Crystals of space group P2_1/m compared by volume per atom, bulk modulus and formation energy

Here we compare volume per atom, bulk modulus and formation energy for 14 crystals of space group P2_1/m. The values come from calculations with PET-OMat-S, run in UPET 0.3.1.

| crystal | volume per atom (Å³) | bulk modulus (GPa) | formation energy (eV/atom) |
|---|---|---|---|
| ZrTaSi2 | 16.4 | 167.4 | −0.682 |
| Nb2CrMoN2 | 12.0 | 271.7 | −0.691 |
| NiPdSn2 | 18.6 | 87.8 | −0.352 |
| NiPdGe2 | 15.2 | 124.1 | −0.355 |
| Ti2NiRuSi2 | 13.9 | 175.1 | −0.811 |
| Si3P2N2 | 14.9 | 99.4 | −0.384 |
| ZrNbSi2 | 16.6 | 160.3 | −0.755 |
| TaVNi6 | 11.7 | 213.9 | −0.291 |
| Ge3P2N2 | 17.3 | 75.8 | 0.191 |
| Hf2VN3 | 10.9 | 247.2 | −1.531 |
| Ti4CoNiCu2 | 13.9 | 136.9 | −0.199 |
| CoNi2IrSi4 | 12.8 | 176.0 | −0.543 |
| NiPdSi2 | 13.7 | 149.9 | −0.461 |
| PdPt2Si | 16.5 | 149.3 | −0.423 |

- Look at bulk modulus and volume per atom side by side. A higher bulk modulus usually comes with a smaller volume per atom.
- Take ZrNbSi2 and Si3P2N2. ZrNbSi2 has the higher bulk modulus, 160.3 GPa against 99.4 GPa. But its volume per atom is larger, 16.6 Å³ against 14.9 Å³.
- Nb2CrMoN2 has the highest bulk modulus in the table, at 271.7 GPa. Ge3P2N2 has the lowest bulk modulus, at 75.8 GPa.
- Consider the series NiPdSi2 149.9 GPa, NiPdGe2 124.1 GPa, NiPdSn2 87.8 GPa. One element moves down a group, and the bulk modulus decreases each time.

Not all of these crystals may be possible to make. The calculations do not settle this, and some exist only on paper.